### Calculated maximum zone-centre phonon frequency without LO shift, volume per atom and minimum optical phonon frequency of crystals of space group Pmm2 that contain tin

This table gives maximum zone-centre phonon frequency without LO shift, volume per atom and minimum optical phonon frequency for 9 crystals of space group Pmm2 that contain tin. None of these values are measured. They come from PBE calculations carried out in the unnamed plane-wave code.

```
crystal,"max. phonon at Γ, no LO shift (cm⁻¹)",volume per atom (Å³),min. optical phonon at Γ (cm⁻¹)
Si2SnC,717.4,17.718,138
ZrVSnC,644.2,19.002,-52
GeSn2C,615.3,22.651,55
VGeSnC,593.5,19.105,-40
GeSnPbC,511.6,24.416,56
Si7Sn,487.6,22.077,80
Li3Ag3Sn2,338.8,18.395,71
CuAg5Sn2,151.7,18.682,50
Ag5AuSn2,142.7,19.448,48
```

In this table there is no clear relation between the minimum optical phonon frequency and the volume per atom. Looking at the minimum optical phonon frequency column, the largest value is 138 cm⁻¹ for Si2SnC and the smallest is -52 cm⁻¹ for ZrVSnC. Some entries in the phonon table are negative. Read these as imaginary frequencies, which tell us that the structure in its present form is not stable.